The table below lists the density, lattice parameter a and minimum direct gap of 9 crystals of space group P-4m2, which I calculated with PBE+D3(BJ) in SIESTA.

```
crystal  density (g/cm³)   a (Å)  minimum direct gap (eV)
MgZnO2               4.2  3.2741                      2.0
Al6AsP5              2.6  3.8937                      1.5
Zn2SeS               4.8  3.8971                      1.8
Ga2AsP               4.7  3.9578                      1.1
CdZnS2               4.5  3.9712                      1.6
AlInP2               3.7  4.0192                      1.8
Al2SbP               3.5  4.1077                      0.6
Ga2SbP               4.9  4.1110                      0.2
LiCuBr2              4.4  4.1902                      2.0
```

Here minimum direct gap and lattice parameter a do not follow each other in any obvious way. Of the crystals in the table, 5 contain phosphorus. Their mean minimum direct gap is 1.0 eV, against 1.9 eV for the remaining ones.